### Calculated density of states near the Fermi level, maximum atomic spin moment, distance to the site's neighbours and change in volume per atom of point defects in crystals that contain nickel

The table below gives density of states near the Fermi level, maximum atomic spin moment, distance to the site's neighbours and change in volume per atom for 18 point defects in crystals that contain nickel. All values were obtained from PBEsol calculations carried out in the unnamed plane-wave code.

| crystal | crystal structure | defect | DOS within 0.4 eV of the Fermi level (states/eV per atom) | max. spin moment of an atom (μB) | mean distance to neighbours (Å) | change in volume (%) |
|---|---|---|---|---|---|---|
| MnNi2Sb | Heusler | Ge-doped, cell of 32 atoms | 0.6 | 3.46 | 2.4459 | -1.534 |
| MnFeNi5Pt | Immm | Cu-doped, cell of 32 atoms | 0.8 | 3.15 | 2.4835 | -1.270 |
| Mn2Fe2CoNi11 | Pmmm | Cr-doped, cell of 32 atoms | 1.0 | 3.10 | 2.4527 | -0.263 |
| MnNi9Pt2 | Cmmm | Cu-doped, cell of 24 atoms | 1.3 | 3.07 | 2.4994 | -1.482 |
| FeNi3 | Cu3Au type | 25% Mo | 1.0 | 3.01 | 2.4966 | 2.386 |
| KNi2Se2 | I4/mmm | Mn-doped, cell of 25 atoms | 1.0 | 2.99 | 2.3952 | 1.204 |
| Fe5Co2Ni3 | P2/m | 10% Pt | 1.0 | 2.63 | 2.5187 | 2.587 |
| FeCoNi | I4mm | Al-doped, cell of 27 atoms | 1.1 | 2.44 | 2.5026 | 0.469 |
| MnNiP | P-62m | C-doped, cell of 27 atoms | 0.6 | 2.18 | 2.3140 | -1.592 |
| FeNi2Ge | P4/mmm | 12.5% Bi | 0.9 | 2.12 | 2.6279 | 2.752 |
| Co3NiB2 | Cmmm | Fe-doped, cell of 36 atoms | 0.9 | 1.90 | 2.4355 | 0.172 |
| Al5Ni3 | C2/m | 16.7% Fe | 0.5 | 1.47 | 2.6376 | 0.161 |
| NiGe | Pnma | 25% Fe | 0.4 | 0.83 | 2.5431 | -0.623 |
| Ni7Pt | C2/m | 14.3% Pd | 1.5 | 0.78 | 2.5570 | 4.874 |
| Ni3Pt | Cmmm | 4.17% Cu | 1.5 | 0.78 | 2.5672 | 0.227 |
| Ni3Pt4 | Cm | 16.7% Ag | 1.4 | 0.75 | 2.7075 | 3.060 |
| InNi | CsCl type | 6.25% Co | 0.5 | 0.50 | 2.6819 | -0.145 |
| Al2Ni3 | P4/mmm | Cu-doped, cell of 40 atoms | 0.6 | 0.11 | 2.6083 | 0.274 |

Of all entries, Ni3Pt4 with 16.7% Ag shows the largest distance to the site's neighbours and C-doped MnNiP the smallest, at 2.7075 Å and 2.3140 Å respectively. A larger distance to the site's neighbours is mostly accompanied by a smaller maximum atomic spin moment in this set, though not in every case. Compared with C-doped MnNiP, Cu-doped MnFeNi5Pt has a larger distance to the site's neighbours (2.4835 Å versus 2.3140 Å) but a maximum atomic spin moment that is larger (3.15 μB versus 2.18 μB), contrary to the general tendency. Taking only the 5 crystals that contain manganese, the mean distance to the site's neighbours comes to 2.4391 Å. Over all other entries it is 2.5599 Å. The distance to the site's neighbours hardly distinguishes Ge-doped MnNi2Sb from Fe-doped Co3NiB2, with 2.4459 Å and 2.4355 Å. Their maximum atomic spin moments, however, are 3.46 μB and 1.90 μB.